### Crystals of space group I-4m2 that contain oxygen: band gap and volume per atom

This memo covers 8 crystals of space group I-4m2 that contain oxygen. Their band gap and volume per atom were calculated with the unnamed code using PBE, and the results are tabulated below.

| crystal | band gap (eV) | volume per atom (Å³) |
|---|---|---|
| Mg2ZnO3 | 2.24 | 12.25 |
| MgZn2O3 | 1.39 | 12.27 |
| Zn3S2O | 1.11 | 17.18 |
| NiGe3O4 | 0.59 | 22.47 |
| TaNbO | 0.00 | 17.76 |
| La2O3 | 0.00 | 17.21 |
| Bi2Te2O | 0.00 | 39.51 |
| La2NbO5 | 0.00 | 14.28 |

The 3 crystals that contain zinc have a mean band gap of 1.58 eV, against 0.12 eV for the remainder. The data suggest that the volume per atom is generally smaller for crystals with a larger band gap. This does not hold for every pair. NiGe3O4 has the larger band gap (0.59 eV against 0.00 eV for La2NbO5), yet its volume per atom is larger: 22.47 Å³ against 14.28 Å³.